**Computed surface energy and mean nearest-neighbour distance for films that contain germanium**

Listed below are the surface energy and mean nearest-neighbour distance of 8 films that contain germanium, as calculated with PET-OMat-S in UPET.

<table>
<tr><th>crystal</th><th>crystal structure</th><th>film</th><th>surface energy (J/m²)</th><th>mean nearest-neighbour distance (Å)</th></tr>
<tr><td>MoSiGe(100)</td><td>I4mm</td><td>8.2 Å</td><td>2.088</td><td>2.599</td></tr>
<tr><td>Cu2GeSe3(100)</td><td>Imm2</td><td>10.1 Å</td><td>0.281</td><td>2.389</td></tr>
<tr><td>GeSe2(110)</td><td>I-42d</td><td>8.6 Å</td><td>0.390</td><td>2.316</td></tr>
<tr><td>BaAg2Ge2(100)</td><td>I4/mmm</td><td>4.6 Å</td><td>0.655</td><td>2.733</td></tr>
<tr><td>RuGe(001)</td><td>P2_13</td><td>9.7 Å</td><td>1.629</td><td>2.489</td></tr>
<tr><td>TiGeO4(100)</td><td>Imm2</td><td>5.6 Å</td><td>0.074</td><td>1.775</td></tr>
<tr><td>TiCo6Ge6(10-11)</td><td>P6/mmm</td><td>7.6 Å</td><td>1.450</td><td>2.405</td></tr>
<tr><td>NiPdGe(11-20)</td><td>P3m1</td><td>6.1 Å</td><td>1.074</td><td>2.400</td></tr>
</table>

A broad positive relation between surface energy and mean nearest-neighbour distance is seen: the crystals with a higher surface energy mostly show a larger mean nearest-neighbour distance. The tendency does not hold for RuGe(001) and BaAg2Ge2(100). With a surface energy of 1.629 J/m², RuGe(001) exceeds BaAg2Ge2(100) (0.655 J/m²), but its mean nearest-neighbour distance, 2.489 Å, is smaller than that of BaAg2Ge2(100), 2.733 Å. The highest surface energy in the table is found for MoSiGe(100) (2.088 J/m²), and the lowest surface energy for TiGeO4(100) (0.074 J/m²).